## Maximum atomic spin moment and density of states near the Fermi level in a set of point defects in crystals that contain niobium

Below are 14 point defects in crystals that contain niobium. Their maximum atomic spin moment and density of states near the Fermi level come from r2SCAN calculations carried out in the unnamed code.

```
crystal	crystal structure	defect	max. spin moment of an atom (μB)	DOS within 0.4 eV of the Fermi level (states/eV per atom)
Nb5C2N3	P-6m2	20% Ti	0.2	0.43
NbNiGe2	P4/nmm	Nb interstitial, cell of 33 atoms	0.2	0.49
Nb3ReSe8	–	W-doped, sheet, cell of 36 atoms	0.4	0.34
Li2NbOsO6	R-3	Te-doped, cell of 40 atoms	1.2	0.11
NbAlCo2	Heusler	H interstitial, cell of 33 atoms	1.2	0.20
Hf3NbCo8	R3m	Hf vacancy (next to 12 Co, 1 Hf and 3 Nb), cell of 35 atoms	1.5	0.91
NbCo4Pt	F-43m	Pt-on-Co antisite, cell of 24 atoms	1.9	0.95
TaNb3Se8	P2/m	V-doped, cell of 24 atoms	2.0	0.49
NbN	NiAs type	Co-doped, cell of 48 atoms	2.2	0.21
NbAu2	P6/mmm	V-doped, cell of 27 atoms	2.3	0.40
Sr2TiNbO6	P4/mmm	Co-doped, cell of 40 atoms	2.4	0.15
TaNb3Co8	R3m	12.5% Fe	2.6	1.06
Ti2NbAl9	C2/m	Mn-doped, cell of 36 atoms	3.1	0.33
Nb3Ir	Pm-3n	Mn-doped, cell of 32 atoms	3.4	0.68
```

Sorting the crystals by density of states near the Fermi level gives no clear pattern in their maximum atomic spin moment.